Below are the distance to the site's neighbours and change in volume per atom for 21 point defects in crystals that contain zinc, calculated with PET-OMat-S as implemented in UPET 0.3.1.

```
crystal      crystal structure                                            defect  mean distance to neighbours (Å)  change in volume (%)
ZnCd5Se5S                   Pm                                            20% Al                             2.50                -1.741
Mg3ZnSe4                  R-3m                                            25% Br                             3.18                10.441
ZnAg3                 P6_3/mmc                                            25% Cu                             2.87                -0.994
BaZnCuAs2                I-4m2                        Sr-doped, cell of 25 atoms                             3.71                -1.299
ZnCr2S4                 spinel                         P-doped, cell of 28 atoms                             2.36                -0.068
ZnSe                  wurtzite  16.7% Cu, +2% biaxial strain in the (0001) plane                             2.43                -0.647
Mg2Zn3O5                  R-3m                         Y-doped, cell of 40 atoms                             2.23                 3.827
ZnHgS2                  P6_3mc                        Ga-doped, cell of 32 atoms                             2.34                -1.492
Zn2Cd2SeS3                  Pm                                          16.7% Sb                             2.63                 4.976
ZnTe                  wurtzite                                          12.5% Fe                             2.65                -0.372
ZnSnBi2O6                   R3                        As-doped, cell of 40 atoms                             2.34                 1.301
Zn3CdO4                   P3m1                                          16.7% Al                             1.90                -2.984
Mg2ZnCd3Te6               C222                                          16.7% Sb                             2.78                 0.047
MgZnCd2Te4                 I-4                                          6.25% Bi                             2.80                 0.689
CdZnS2                    P3m1                                          5.56% As                             2.43                 1.346
MgZn2HgSe4                Pmm2                         S-doped, cell of 32 atoms                             2.50                -0.900
MgZn2              cubic Laves                        Ga-doped, cell of 24 atoms                             2.64                 0.770
ZnO                  rock salt                                           6.25% N                             2.11                 0.080
Zn5CdO6                   P3m1                        Fe-doped, cell of 48 atoms                             2.04                 0.271
ZnS                   wurtzite                                            25% Ga                             2.53                 6.047
ZnIn2Se4                   I-4  25% Cd, +0.75% biaxial strain in the (001) plane                             2.66                -0.820
```

Comparing the distance to the site's neighbours with the change in volume per atom row by row, no consistent pattern shows up. S-doped MgZn2HgSe4 and ZnS with 25% Ga are close in distance to the site's neighbours (2.50 Å compared with 2.53 Å) while their change in volume per atom values, -0.900 % and 6.047 %, are well apart.